# Calculated band gaps for crystals that contain hafnium

The table gives calculated values of the band gaps for 10 crystals that contain hafnium. The calculations were done in GPAW with GLLB-SC. A separate method, PBEsol, was used to relax the crystal structures before these calculations were made. The column with the mean atomic mass follows from the formula alone and is not a calculated result.

```
crystal     structure  band gap (eV)  mean atomic mass (u)
BaZrHfPbO6       Pmmm           5.96                    71
HfO2         P4_2/nmc           7.76                    70
HfO2         fluorite           6.66                    70
ZrHf2TiO8       P-42m           5.78                    52
ZrHf2TiO8        Imm2           4.85                    52
Hf2Si3C5         P3m1           2.21                    50
HfTiO4           Pmma           5.95                    48
HfSiSnO6           P2           6.82                    47
HfTiSiGeO8      I-4m2           3.03                    38
HfSi3O8          Fmm2           9.49                    33
```

HfSi3O8 has the largest band gap in the table (9.49 eV), while the smallest band gap belongs to Hf2Si3C5 (2.21 eV). Comparing the band gap with the mean atomic mass does not show a clear pattern in this table. BaZrHfPbO6 and HfTiO4 are almost equal in band gap, at 5.96 eV and 5.95 eV, yet they differ clearly in mean atomic mass, which is 71 u for BaZrHfPbO6 and 48 u for HfTiO4.